**Calculated ionisation energy, minimum direct gap, surface energy and electron affinity of films with (010) faces that contain phosphorus**

Using PBE in VASP, I worked out the ionisation energy, minimum direct gap, surface energy and electron affinity for 7 films with (010) faces that contain phosphorus, and these calculated values make up the table below.

```
crystal	crystal structure	film	ionisation energy (eV)	minimum direct gap (eV)	surface energy (J/m²)	electron affinity (eV)
Al5GaAs4P2(010)	Cm	6.0 Å	5.32	0.377	0.84	4.95
Al3InSb2P2(010)	Cm	6.3 Å	5.20	0.388	0.60	4.82
AlGa3AsP3(010)	Cm	5.9 Å	5.39	0.625	0.77	4.91
AlIn3P4(010)	Cm	8.3 Å	5.38	1.498	0.62	3.92
Al3BP4(010)	Cm	9.3 Å	5.47	1.582	0.61	4.00
GaAlP2(010)	Pmc2_1	20.2 Å	5.45	1.610	0.62	4.08
Ga4As3P(010)	Cm	4.0 Å	5.30	1.804	0.46	3.69
```

The data suggest that the minimum direct gap tends to decrease as the electron affinity increases, even if not every crystal follows this. GaAlP2(010) goes against this. Its electron affinity is larger than that of AlIn3P4(010) (4.08 eV against 3.92 eV), yet its minimum direct gap is larger (1.610 eV against 1.498 eV). Of the crystals in the table, Al5GaAs4P2(010) has the largest electron affinity (4.95 eV) and Ga4As3P(010) has the smallest electron affinity (3.69 eV).